Survey of density and lattice parameter a across crystals of space group Fm-3m that contain oxygen

The table below gives the density and lattice parameter a of 8 crystals of space group Fm-3m that contain oxygen, calculated with PET-MAD-S 1.6+D3(BJ) in UPET. Mean atomic masses are included for reference. They are fixed by the composition and do not come from the calculations.

| crystal | mean atomic mass (u) | density (g/cm³) | a (Å) |
|---|---|---|---|
| Ca2ZrSnO6 | 39 | 4.81 | 8.11 |
| Ba2TiPbO6 | 63 | 7.37 | 8.26 |
| SrV2O6 | 32 | 4.59 | 7.45 |
| MgV2O6 | 25 | 3.74 | 7.34 |
| SrTi2PbO6 | 49 | 6.78 | 7.81 |
| Sr2ZrTiO6 | 41 | 5.28 | 8.02 |
| Sr2AlSbO6 | 42 | 5.99 | 7.75 |
| CaV2O6 | 26 | 3.92 | 7.39 |

The lattice parameter a ranges from 7.34 Å for MgV2O6 up to 8.26 Å for Ba2TiPbO6. As a rule, though not without exceptions, the crystals with a higher density are also those with a larger lattice parameter a. An exception is SrTi2PbO6 compared with Ca2ZrSnO6: although the density of SrTi2PbO6 is higher (6.78 g/cm³ against 4.81 g/cm³), its lattice parameter a is smaller (7.81 Å against 8.11 Å).